## Band gap, formation energy, density and volume per atom of crystals of space group C2

For 14 crystals of space group C2, the band gap, formation energy, density and volume per atom were obtained from PBEsol calculations carried out with GPAW 26.7.0, and the results are collected in the following table.

| crystal | band gap (eV) | formation energy (eV/atom) | density (g/cm³) | volume per atom (Å³) |
|---|---|---|---|---|
| TaNbP2 | 0.00 | -1.076 | 8.98 | 15.52 |
| TiTaSi2Ge2 | 0.00 | -0.499 | 8.00 | 14.89 |
| ZrHf3Si6Ge2 | 0.00 | -0.606 | 7.99 | 16.28 |
| HfTiSi2Ge2 | 0.00 | -0.550 | 7.55 | 15.68 |
| ZrHfTi2Si4Ge4 | 0.00 | -0.569 | 6.74 | 15.76 |
| Zr3HfSi6Ge2 | 0.00 | -0.643 | 6.44 | 16.45 |
| Zn4Ge2SnPbAs8 | 0.00 | -0.090 | 5.76 | 24.02 |
| Si2GeSn3N8 | 1.06 | -0.254 | 5.75 | 12.30 |
| Ga2In4Sb3As3 | 0.00 | -0.151 | 5.65 | 29.12 |
| Cd4Ge3SnAs8 | 0.00 | -0.058 | 5.59 | 25.70 |
| Al2In4Sb3As3 | 0.19 | -0.173 | 5.25 | 29.11 |
| TaCrP8 | 0.00 | -0.362 | 5.05 | 15.82 |
| SnCO4 | 1.35 | -1.134 | 5.01 | 10.75 |
| SnC3O8 | 2.96 | -1.106 | 4.17 | 9.37 |

The formation energy ranges from -1.134 eV/atom for SnCO4 to -0.058 eV/atom for Cd4Ge3SnAs8. A larger volume per atom is usually accompanied by a higher formation energy in this table. Not every crystal fits. Zr3HfSi6Ge2 has a larger volume per atom than Si2GeSn3N8 (16.45 Å³ against 12.30 Å³), but a lower formation energy (-0.643 eV/atom against -0.254 eV/atom). With volumes per atom of 15.52 Å³ and 15.82 Å³, TaNbP2 and TaCrP8 are almost alike in this respect, whereas their formation energies, -1.076 eV/atom and -0.362 eV/atom, are clearly apart.

Band gaps calculated with PBEsol are usually smaller than measured ones.